## Crystals of space group R3m: volume per atom, band gap and density

For 6 crystals of space group R3m we have calculated the volume per atom, band gap and density with PBEsol+D3(BJ), using the unnamed code, and the results are collected in the following table. Unlike the other columns, the mean atomic mass is not calculated but follows from the formula alone.

| crystal | mean atomic mass (u) | volume per atom (Å³) | band gap (eV) | density (g/cm³) |
|---|---|---|---|---|
| Sb2Te2S | 106 | 26.971 | 0.216 | 6.536 |
| WS2 | 83 | 16.416 | 0.664 | 8.361 |
| InGaZnO4 | 45 | 11.491 | 1.233 | 6.480 |
| ScZnGaO4 | 35 | 11.046 | 2.440 | 5.241 |
| ZnAlGaO4 | 32 | 10.167 | 1.986 | 5.275 |
| Al2O3 | 20 | 8.963 | 4.195 | 3.778 |

In this table the mean atomic mass and the volume per atom put the crystals in precisely the same order. It is useful to split the table. The 3 crystals that contain zinc average 10.901 Å³ in volume per atom, while the others average 17.450 Å³. The volume per atom spans a range from 8.963 Å³ for Al2O3 up to 26.971 Å³ for Sb2Te2S.

As a rule, PBEsol+D3(BJ) gives band gaps smaller than those found in experiment.